### Films with (11-20) faces: electron affinity and band gap

The table below holds electron affinity and band gap for 9 films with (11-20) faces. All values were calculated with PBE using GPAW.

<table>
<tr><th>crystal</th><th>crystal structure</th><th>film</th><th>electron affinity (eV)</th><th>band gap (eV)</th></tr>
<tr><td>CsGeBr3(11-20)</td><td>R3m</td><td>8.0 Å</td><td>3.224</td><td>2.6</td></tr>
<tr><td>AlBN2(11-20)</td><td>R3m</td><td>8.6 Å</td><td>2.566</td><td>2.5</td></tr>
<tr><td>SrPbTe2(11-20)</td><td>R-3m</td><td>9.4 Å</td><td>3.034</td><td>1.6</td></tr>
<tr><td>AlIn2As2P(11-20)</td><td>P3m1</td><td>8.4 Å</td><td>3.949</td><td>1.2</td></tr>
<tr><td>AlGa2SbAs2(11-20)</td><td>P3m1</td><td>8.4 Å</td><td>3.960</td><td>1.0</td></tr>
<tr><td>GeSnTeSe(11-20)</td><td>R3m</td><td>8.5 Å</td><td>4.023</td><td>0.8</td></tr>
<tr><td>Ag2BrCl(11-20)</td><td>R-3m</td><td>6.1 Å</td><td>4.826</td><td>0.7</td></tr>
<tr><td>Al2AsP(11-20)</td><td>R3m</td><td>6.0 Å</td><td>5.080</td><td>0.4</td></tr>
<tr><td>Al2GaSb2As(11-20)</td><td>P3m1</td><td>6.4 Å</td><td>4.759</td><td>0.2</td></tr>
</table>

In most rows a larger electron affinity goes with a smaller band gap. Counterexample: electron affinity of CsGeBr3(11-20) is larger than that of AlBN2(11-20) (3.224 eV, 2.566 eV), yet the band gap of CsGeBr3(11-20) is larger (2.6 eV, 2.5 eV). The 4 crystals that contain arsenic average 0.7 eV in band gap. The others average 1.6 eV. CsGeBr3(11-20) has the largest band gap in the table, 2.6 eV. Al2GaSb2As(11-20) has the smallest, 0.2 eV.